The table gives calculated values of the mean nearest-neighbour distance, electron affinity, minimum direct gap and ionisation energy for 10 films that contain lead. The calculations were done in VASP with rev-vdW-DF2.

| crystal | film | mean nearest-neighbour distance (Å) | electron affinity (eV) | minimum direct gap (eV) | ionisation energy (eV) |
|---|---|---|---|---|---|
| CdPb2Se3(110) | 13 Å, Cd at the surface | 2.820 | 5.10 | 0.48 | 5.3 |
| GePb2Se3(110) | 13 Å, Ge at the surface | 2.824 | 4.94 | 0.50 | 5.4 |
| GePbTe2(11-20) | 8 Å, Pb at the surface | 2.948 | 3.88 | 0.60 | 4.4 |
| SnPb2Se3(110) | 13 Å, Sn at the surface | 2.881 | 4.40 | 0.81 | 5.1 |
| PbSe(110) | 13 Å, Pb at the surface | 2.909 | 4.07 | 0.85 | 4.9 |
| PbSnS2(110) | 12 Å, Pb at the surface | 2.682 | 3.33 | 1.05 | 4.3 |
| MgSn2PbS4(110) | 12 Å, Mg at the surface | 2.610 | 3.39 | 1.14 | 4.4 |
| Pb2BrCl3(001) | 9 Å, Br at the surface | 2.873 | 3.67 | 3.41 | 6.8 |
| PbCl2(001) | 9 Å, Cl at the surface | 2.832 | 3.59 | 3.68 | 6.9 |
| Pb2Cl3F(001) | 9 Å, F at the surface | 2.617 | 2.78 | 3.88 | 6.6 |

As a rough trend, the electron affinity is smaller for crystals whose minimum direct gap is larger. Pb2BrCl3(001) and PbSnS2(110) go against this tendency. Pb2BrCl3(001) has the larger minimum direct gap of the two (3.41 eV against 1.05 eV), but its electron affinity (3.67 eV) is larger than that of PbSnS2(110) (3.33 eV).